### Minimum direct gaps of crystals that contain lanthanum

For 17 crystals that contain lanthanum, minimum direct gaps were computed at the r2SCAN level with Quantum ESPRESSO 7.5, as listed below. Structures were relaxed beforehand with PBE. The mean atomic mass is derived from the composition alone, not from the calculations.

| crystal | structure | minimum direct gap (eV) | mean atomic mass (u) |
|---|---|---|---|
| LaIO | P4/nmm | 4.5 | 93.94 |
| Cs2LiLaBr6 | Fm-3m | 4.7 | 89.11 |
| LaAgO2 | P6_3/mmc | 3.2 | 69.69 |
| Ba2LaTaO6 | C2/m | 3.9 | 69.05 |
| RbLaHf2O6 | P4/mmm | 3.8 | 67.74 |
| LaClO | P4/nmm | 5.0 | 63.45 |
| LaYO3 | P-3m1 | 4.5 | 55.16 |
| KSrLaWO6 | F-43m | 2.7 | 54.55 |
| La4HfTi3O14 | R-3m | 3.5 | 50.08 |
| LaMg2TaO6 | C2/m | 3.5 | 46.45 |
| LaScO3 | P-3m1 | 3.5 | 46.37 |
| LaAlO3 | R-3c | 4.6 | 42.78 |
| RbLaTi2O6 | P4/mmm | 2.5 | 41.61 |
| LaYSc2O6 | R32 | 4.6 | 41.37 |
| LaYAl2O6 | R32 | 5.3 | 37.78 |
| LaYAl2O6 | P-3m1 | 4.1 | 37.78 |
| LaScB2O6 | R-3 | 5.3 | 30.15 |

Knowing the mean atomic mass of an entry says little about its minimum direct gap in this table. LaYO3: mean atomic mass 55.16 u, minimum direct gap 4.5 eV. KSrLaWO6: mean atomic mass 54.55 u, minimum direct gap 2.7 eV. Close in mean atomic mass, far apart in minimum direct gap. Some of these crystals exist only on paper, and calculations of this kind do not show which of them can be made.